The following table reports calculated work function and density of states near the Fermi level for 7 films with (010) faces that contain silicon. The calculations were made with PBEsol, and GPAW was used throughout.

```
crystal          crystal structure    film  work function (eV)  DOS within 0.2 eV of the Fermi level (states/eV per atom)
Ni2Si(010)                    Pnma   5.6 Å                5.04                                                      0.610
PdPtSi(010)                   C2/m   5.9 Å                4.89                                                      0.338
ZrTiSiGe(010)               P2_1/m   3.7 Å                3.98                                                      1.132
NbWSi3Ge(010)                 Amm2   6.9 Å                4.31                                                      0.734
Ti2Si3Ge(010)                 P2/c   8.3 Å                4.54                                                      0.563
SrHfRu4Si4(010)               C2/m   8.3 Å                4.28                                                      0.736
TiPdSi2(010)                Pmn2_1  17.2 Å                4.69                                                      0.512
```

Taken as a whole, the table shows a smaller work function for crystals whose density of states near the Fermi level is higher. Compare Ni2Si(010) and TiPdSi2(010): the density of states near the Fermi level is higher for Ni2Si(010) (0.610 states/eV per atom against 0.512 states/eV per atom), whereas the work function of Ni2Si(010) is larger (5.04 eV against 4.69 eV). This does not follow the tendency.